### Work function, maximum atomic spin moment and density of states near the Fermi level of films with (0001) faces

We report the work function, maximum atomic spin moment and density of states near the Fermi level of 7 films with (0001) faces. The values were obtained from PW91 calculations in SIESTA. The geometries come from an earlier relaxation with PBEsol.

<table>
<tr><th>crystal</th><th>crystal structure</th><th>film</th><th>work function (eV)</th><th>max. spin moment of an atom (μB)</th><th>DOS within 0.2 eV of the Fermi level (states/eV per atom)</th></tr>
<tr><td>Mn3Sn(0001)</td><td>P6_3/mmc</td><td>8.5 Å</td><td>4.22</td><td>2.975</td><td>0.986</td></tr>
<tr><td>GaFe3(0001)</td><td>P6_3/mmc</td><td>8.2 Å</td><td>4.64</td><td>2.508</td><td>0.712</td></tr>
<tr><td>FeCoPd(0001)</td><td>–</td><td>12 Å, Pd at the surface</td><td>4.85</td><td>2.693</td><td>0.798</td></tr>
<tr><td>FeCo2(0001)</td><td>–</td><td>12 Å, Co at the surface</td><td>4.87</td><td>2.479</td><td>1.192</td></tr>
<tr><td>FeCoPt(0001)</td><td>–</td><td>12 Å, Pt at the surface</td><td>5.14</td><td>2.706</td><td>0.716</td></tr>
<tr><td>FeCoIr(0001)</td><td>–</td><td>12 Å, Ir at the surface</td><td>5.25</td><td>2.329</td><td>1.212</td></tr>
<tr><td>CoIr2(0001)</td><td>CdI2 type</td><td>12.7 Å</td><td>5.27</td><td>1.619</td><td>1.298</td></tr>
</table>

The maximum atomic spin moment is largest for Mn3Sn(0001) and smallest for CoIr2(0001). In most cases, the crystals with the larger work function have the smaller maximum atomic spin moment. FeCoPt(0001) and GaFe3(0001) run against this tendency. FeCoPt(0001) has the larger work function of the two (5.14 eV against 4.64 eV), yet its maximum atomic spin moment is larger (2.706 μB against 2.508 μB).